**Results for crystals that contain zirconium: effective electron mass, effective hole mass and density**

For 13 crystals that contain zirconium, the table gives the effective electron mass, effective hole mass and density as calculated with PBEsol in GPAW.

| crystal | structure | electron mass (mₑ) | hole mass (mₑ) | density (g/cm³) |
|---|---|---|---|---|
| ZrO2 | Pbcn | 0.957 | 2.77 | 5.62 |
| ZrSnO4 | Pc | 0.534 | 2.33 | 6.49 |
| ZrTiO4 | Pmma | 0.712 | 1.75 | 4.42 |
| ZrTiO4 | C2 | 1.160 | 1.35 | 4.40 |
| BaSrZrTiO6 | Pmm2 | 0.613 | 1.30 | 5.71 |
| ZrHfSiN4 | I2_12_12_1 | 0.534 | 0.99 | 6.82 |
| ZrSn3S8 | R-3m | 0.432 | 0.86 | 4.23 |
| Ba2ZrPbO6 | P4/mmm | 0.205 | 0.84 | 7.38 |
| Zr5SiN8 | F-43m | 0.249 | 0.71 | 5.67 |
| ZrTi2Pb3O9 | P4mm | 0.814 | 0.49 | 8.05 |
| ZrZn2Cu4GeS8 | Amm2 | 0.172 | 0.43 | 4.43 |
| Zr2SN2 | P-3m1 | 0.419 | 0.41 | 5.69 |
| ZrHf3S8 | I-42m | 0.220 | 0.39 | 6.14 |

The largest effective electron mass in the table belongs to ZrTiO4 (C2), the smallest effective electron mass to ZrZn2Cu4GeS8. In most cases, where the effective hole mass is larger, the effective electron mass is larger too. Compare ZrSnO4 and ZrTi2Pb3O9: the first has the larger effective hole mass, 2.33 mₑ against 0.49 mₑ, but its effective electron mass is smaller, 0.534 mₑ against 0.814 mₑ. Ba2ZrPbO6 and Zr2SN2 form a second exception: Ba2ZrPbO6 has the larger effective hole mass (0.84 mₑ against 0.41 mₑ), yet its effective electron mass is smaller (0.205 mₑ against 0.419 mₑ). A mean effective electron mass of 0.825 mₑ is found for the 4 crystals that contain titanium, compared with 0.414 mₑ for the rest.

Calculations of this kind do not show whether all of these crystals can be made, and some of them exist only on paper.